Below are mean nearest-neighbour distance and elastic constant C44 of 15 crystals that contain tungsten. All values come from PET-MAD-S 1.6 calculations run in UPET 0.3.1.

```
crystal     structure  mean nearest-neighbour distance (Å)  C44 (GPa)
Zr3W3Sb2          R32                               2.7340       78.7
SrWO4        I4_1/amd                               1.9025       21.3
W2MoSi3Ge3       I4mm                               2.6097      162.2
TaW7            P-4m2                               2.6124       97.8
Na2WSe4        spinel                               2.5151        9.2
TiWMoC2           R3m                               2.1084      100.9
TaWGe4         P4/mmm                               2.7191      157.6
Cs2WCl6         Fm-3m                               2.6559        9.7
Ti3WN4          P-3m1                               2.1450      211.4
VWN2            P-6m2                               2.1197      158.7
W2MoN3          P-6m2                               2.1670       80.5
Li2HfWS6           R3                               2.3579        4.1
CsW2S6          Fd-3m                               2.5143       47.5
V3W2C5          I-4m2                               1.9742       57.7
CaWSe4         I4_1/a                               2.4484       12.2
```

No clear link between the mean nearest-neighbour distance and the elastic constant C44 is visible here. For Ti3WN4 and W2MoN3 the mean nearest-neighbour distance is close, 2.1450 Å against 2.1670 Å, while the elastic constant C44 clearly differs, 211.4 GPa against 80.5 GPa. The mean nearest-neighbour distance ranges from 1.9025 Å for SrWO4 to 2.7340 Å for Zr3W3Sb2.